Data brief: density of states near the Fermi level and work function of films with (001) faces

The table lists density of states near the Fermi level and work function for 10 films with (001) faces. All values were calculated with PBEsol in SIESTA. Before these calculations, each structure was relaxed with PBE.

```
crystal,crystal structure,film,DOS within 0.2 eV of the Fermi level (states/eV per atom),work function (eV)
ScBN2(001),C2/m,4.9 Å,0.15,4.67
HfN(001),rock salt,6.8 Å,0.28,2.04
ZrN(001),rock salt,13.8 Å,0.28,2.21
NbC(001),rock salt,4.5 Å,0.33,3.23
WP(001),Pnma,12.5 Å,0.53,4.88
Ni2Ge(001),Pnma,14.6 Å,0.54,4.39
NiPdSi2(001),P2_1/m,5.9 Å,0.55,4.53
In(001),bcc,13.3 Å,0.63,3.67
V2Cr3B5(001),–,"7 Å, V at the surface",0.80,4.12
TiNiSi(001),Pnma,10.5 Å,0.84,3.67
```

In this set, the work function does not follow the density of states near the Fermi level in any clear way. No crystal here exceeds WP(001) in work function, at 4.88 eV. None falls below HfN(001), at 2.04 eV.